Calculated density, effective electron mass, band gap and mean nearest-neighbour distance of crystals that contain sodium

Below are 10 crystals that contain sodium. For each, the density, effective electron mass, band gap and mean nearest-neighbour distance were calculated. The calculations used PBEsol in SIESTA.

```
crystal         structure  density (g/cm³)  electron mass (mₑ)  band gap (eV)  mean nearest-neighbour distance (Å)
Na2MgF4            I4/mmm             2.73               0.561            5.8                               2.0235
NaMgBO3              C2/c             2.92               0.457            3.7                               1.6899
Na5Li3O4            P-43m             2.28               0.410            2.7                               2.2583
Na2Li2AgBr2Cl3       Imm2             3.40               0.400            3.0                               2.6979
Na4Li2CdBr8        I4/mmm             3.66               0.382            3.4                               2.8460
Na2SeO               P31m             3.05               0.369            0.4                               2.1191
Na6I5Cl              C2/m             3.60               0.292            3.6                               3.0330
NaI             rock salt             3.79               0.276            3.8                               3.2024
CsNaS              P4/nmm             3.53               0.269            2.5                               3.0694
K2NaGaAs2            Ibam             3.27               0.120            0.9                               2.8669
```

In mean nearest-neighbour distance, NaI leads the table with 3.2024 Å. NaMgBO3 comes last with 1.6899 Å. The effective electron mass tends to fall as the mean nearest-neighbour distance rises. It is mostly smaller where the mean nearest-neighbour distance is larger. Na2Li2AgBr2Cl3 is an exception. Its mean nearest-neighbour distance is larger than that of Na2SeO, 2.6979 Å against 2.1191 Å. Yet its effective electron mass is larger, 0.400 mₑ against 0.369 mₑ. Another counterexample is NaI compared with K2NaGaAs2. NaI has the larger mean nearest-neighbour distance (3.2024 Å vs. 2.8669 Å). Its effective electron mass is larger (0.276 mₑ vs. 0.120 mₑ). With 2.8460 Å and 2.8669 Å, the mean nearest-neighbour distance of Na4Li2CdBr8 and K2NaGaAs2 is nearly the same. The effective electron mass of Na4Li2CdBr8 is 0.382 mₑ, that of K2NaGaAs2 is 0.120 mₑ.